Calculated band gaps of crystals that contain oxygen

This table lists the band gaps of 20 crystals that contain oxygen, calculated with r2SCAN+D3(BJ)-ATM in the unnamed plane-wave code. The structures used here come from an earlier relaxation with PBEsol. No calculation is needed for the mean atomic mass, since the formula fixes it.

| crystal | band gap (eV) | mean atomic mass (u) |
|---|---|---|
| ZnCuO2 (Pmma) | 0.0 | 40.2 |
| TiWO4 (Imm2) | 0.0 | 49.3 |
| TiWO4 (Cmmm) | 0.0 | 49.3 |
| HfTi2NbO8 (Cmm2) | 0.0 | 41.3 |
| La2TiGaO6 (P4/mmm) | 0.0 | 49.1 |
| V2O3 (R-3c) | 0.0 | 30.0 |
| TiVO4 (P-42_1m) | 0.0 | 27.1 |
| Sn3CO8 (R3m) | 0.9 | 41.3 |
| Zn3CdSn2O8 (Pm) | 1.3 | 48.1 |
| AlBi3O6 (Imm2) | 1.5 | 75.0 |
| Mg5CdO6 (Cm) | 2.7 | 27.5 |
| SnSiO4 (P-42_1m) | 2.8 | 35.1 |
| Ti3CO8 (R3m) | 3.2 | 23.6 |
| La2Ti2O7 (Cmc2_1) | 3.2 | 44.1 |
| Mg5ZnO6 (Cm) | 3.3 | 23.6 |
| LaScNb2O8 (Cm) | 3.4 | 41.5 |
| AlGa3O6 (Cm) | 3.4 | 33.2 |
| AlAsN2O (Cc) | 3.8 | 29.2 |
| Hf3CO8 (R3m) | 4.0 | 56.3 |
| Y3AlO6 (Cm) | 4.1 | 39.0 |

For the 4 crystals that contain aluminium, the mean band gap comes to 3.2 eV. The remaining crystals average 1.6 eV. For this set, the band gap and the mean atomic mass look largely unrelated.